# Table of surface energy, band gap and mean nearest-neighbour distance for films with (10-11) faces that contain antimony

Listed here are 6 films with (10-11) faces that contain antimony with their surface energy, band gap and mean nearest-neighbour distance. These are calculated values, obtained with PBE in VASP, not measurements.

```
crystal          crystal structure    film  surface energy (J/m²)  band gap (eV)  mean nearest-neighbour distance (Å)
In2Sb3(10-11)                P-3m1   7.1 Å                  0.232          0.000                                 2.95
Sb(10-11)                     R-3m  18.0 Å                  0.324          0.000                                 2.96
GeSb2Te4(10-11)               R-3m   3.7 Å                  0.298          0.000                                 2.92
NaSbO3(10-11)                  R-3  13.5 Å                  0.924          1.786                                 2.06
CaZn2Sb2(10-11)              P-3m1   6.9 Å                  0.273          0.554                                 2.75
BaMg2Sb2(10-11)              P-3m1   7.4 Å                  0.632          0.922                                 2.91
```

The highest surface energy in the table belongs to NaSbO3(10-11) (0.924 J/m²). The lowest surface energy belongs to In2Sb3(10-11) (0.232 J/m²). Broadly, the band gap follows the surface energy: a higher surface energy mostly goes with a larger band gap. One exception is Sb(10-11). Its surface energy is higher than that of CaZn2Sb2(10-11) (0.324 J/m² against 0.273 J/m²), yet its band gap is smaller (0.000 eV against 0.554 eV).